The table below lists the mean nearest-neighbour distance, surface energy, work function and density of states near the Fermi level of 9 films that contain zirconium, all calculated with PBEsol in the unnamed code.

| crystal | crystal structure | film | mean nearest-neighbour distance (Å) | surface energy (J/m²) | work function (eV) | DOS within 0.2 eV of the Fermi level (states/eV per atom) |
|---|---|---|---|---|---|---|
| ZrPtSi2(100) | Pmn2_1 | 6.1 Å | 2.5340 | 1.439 | 4.343 | 0.504 |
| ZrAl3(100) | I4/mmm | 10.0 Å | 2.8160 | 1.861 | 4.339 | 0.411 |
| Zr2Cu(001) | I4/mmm | 11.0 Å | 2.7852 | 2.308 | 4.046 | 1.599 |
| ZrRuAs(10-10) | P-62m | 5.7 Å | 2.5656 | 2.315 | 3.786 | 0.745 |
| Zr2N(100) | rutile | 10.7 Å | 2.2222 | 2.619 | 3.359 | 0.898 |
| ZrHfCO(11-20) | R3m | 6.5 Å | 2.1617 | 2.877 | 3.361 | 0.556 |
| Zr2CN(10-10) | R-3m | 5.6 Å | 2.0954 | 3.439 | 3.766 | 0.602 |
| ZrTaC2(010) | C2/m | 6.4 Å | 2.1330 | 3.572 | 3.801 | 0.535 |
| ZrHf4C5(100) | C2/m | 4.7 Å | 2.1420 | 4.350 | 4.006 | 0.809 |

Of the crystals in the table, ZrAl3(100) had the largest mean nearest-neighbour distance, at 2.8160 Å, and Zr2CN(10-10) the smallest mean nearest-neighbour distance, at 2.0954 Å. The mean nearest-neighbour distance and the surface energy mostly ran in opposite directions: crystals with a larger mean nearest-neighbour distance generally showed a lower surface energy. Against this tendency, Zr2Cu(001) had a larger mean nearest-neighbour distance than ZrPtSi2(100) (2.7852 Å against 2.5340 Å) but a surface energy that was higher (2.308 J/m² against 1.439 J/m²). A nearly equal mean nearest-neighbour distance did not mean a similar surface energy: ZrHfCO(11-20) (2.1617 Å) and ZrHf4C5(100) (2.1420 Å) gave a surface energy of 2.877 J/m² and 4.350 J/m², respectively.